Table of crystals that contain germanium with bulk moduli

We calculated the bulk moduli of 9 crystals that contain germanium. The method was PET-OMAD-S. The calculations ran in UPET 0.3.1. The column with the mean atomic mass needs no calculation. The formula determines it.

```
crystal        structure  mean atomic mass (u)  bulk modulus (GPa)
Si3GeSnC3           P3m1                  39.0                 138
TiPd3Si3Ge            Pm                  65.5                 143
ZrHfTi2Si3Ge          Pm                  65.3                 139
Ba3Al3Si2GeH3         R3                  52.1                  48
NbGe2             P6_222                  79.4                 145
Si8Ge2SnC             C2                  41.7                  90
BaGe2          CdI2 type                  94.2                  45
W2SiGe3             Amm2                 102.3                 193
Ge2SnN4              R3m                  45.7                 200
```

In this table the mean atomic mass and the bulk modulus show no clear relation. The bulk modulus ranges from 45 GPa for BaGe2 to 200 GPa for Ge2SnN4.